I ran PET-MAD-S 1.6 calculations in UPET on 7 point defects in crystals that contain thorium, and the table below collects their maximum shift of a host atom and defect formation energy.

| crystal | crystal structure | defect | max. shift of a host atom (Å) | defect formation energy (eV) |
|---|---|---|---|---|
| ThGaSi | I-4m2 | Th vacancy (next to 4 Ga and 8 Si), cell of 29 atoms | 0.105 | 3.349 |
| ThSiS | I4/mmm | Si vacancy, cell of 29 atoms | 0.192 | 1.814 |
| ThCu2 | P6/mmm | Ar interstitial, cell of 37 atoms | 1.873 | 4.611 |
| ThLuAl6 | P-6m2 | He interstitial, cell of 25 atoms | 0.446 | 2.721 |
| ThSi2 | I4_1/amd | Si vacancy, cell of 29 atoms | 0.153 | -0.696 |
| ThAl8Pd4 | I4/mmm | Th-on-Pd antisite, cell of 26 atoms | 1.018 | 4.239 |
| ThGa | Pnma | Th vacancy (site 2 of 2), cell of 31 atoms | 0.074 | 1.729 |

For maximum shift of a host atom, the range runs from 0.074 Å for the Th vacancy in ThGa up to 1.873 Å for the Ar interstitial in ThCu2. On the whole, the defect formation energy follows the maximum shift of a host atom: a larger maximum shift of a host atom mostly comes with a higher defect formation energy. The Si vacancy in ThSiS and the Th vacancy in ThGaSi do not fit the tendency. With 0.192 Å against 0.105 Å, the Si vacancy in ThSiS has the larger maximum shift of a host atom, while its defect formation energy of 1.814 eV is lower than the 3.349 eV of the Th vacancy in ThGaSi. Defect energies are for neutral defects, with atoms exchanged with the pure elements.